Calculated static permittivity, effective hole mass and electronic permittivity for crystals of three elements

This table lists the static permittivity, effective hole mass and electronic permittivity of 11 crystals of three elements. We calculate all values with PBE in VASP.

```
crystal           static relative permittivity  hole mass (mₑ)  electronic relative permittivity
SrMg2As2 (P-3m1)                            15           0.247                              8.85
Al3InP4 (Cm)                                11           0.385                              8.73
Zn2CdS3 (Cmc2_1)                            10           0.407                              5.95
BaSr3S4 (Pm-3m)                             14           0.545                              4.70
PbTiO3 (P4mm)                               33           0.598                              6.15
HfSi5N8 (R-3m)                              21           0.616                              6.23
Al3InN4 (P3m1)                              10           0.715                              5.39
Al5InN6 (R3)                                 9           0.908                              5.00
Mg2ZnO3 (P-3m1)                             15           1.076                              3.74
SrSnO2 (R3m)                                17           1.375                              5.81
Si2N2O (Cmc2_1)                              6           2.323                              3.36
```

Crystals with a larger effective hole mass mostly have a lower electronic permittivity. Compare SrSnO2 with BaSr3S4: SrSnO2 has a larger effective hole mass (1.375 mₑ against 0.545 mₑ), and still its electronic permittivity is higher (5.81 against 4.70). Averaged over the 4 crystals that contain oxygen, the effective hole mass comes to 1.343 mₑ. The other crystals give a mean of 0.546 mₑ.